Crystals of space group P31m: bulk modulus, shear modulus and lattice parameter a

Listed below are 6 crystals of space group P31m with their bulk modulus, shear modulus and lattice parameter a, as obtained from PBE calculations in CP2K.

```
crystal     bulk modulus (GPa)  shear modulus (GPa)   a (Å)
GaIn5P6                  61.29                 33.3  7.2121
Al3Ga2InP6               76.58                 45.2  6.8249
Al6SbAs3P2               67.91                 39.6  7.0158
Si6Ge5Sn                 69.80                 52.0  6.9413
Al6Sb3As2P               57.65                 34.0  7.2646
Si6GeSn5                 56.13                 38.1  7.3302
```

Sorting by lattice parameter a gives the order obtained by sorting by bulk modulus, reversed, for all entries. Across the table, the lattice parameter a ranges from 6.8249 Å for Al3Ga2InP6 to 7.3302 Å for Si6GeSn5.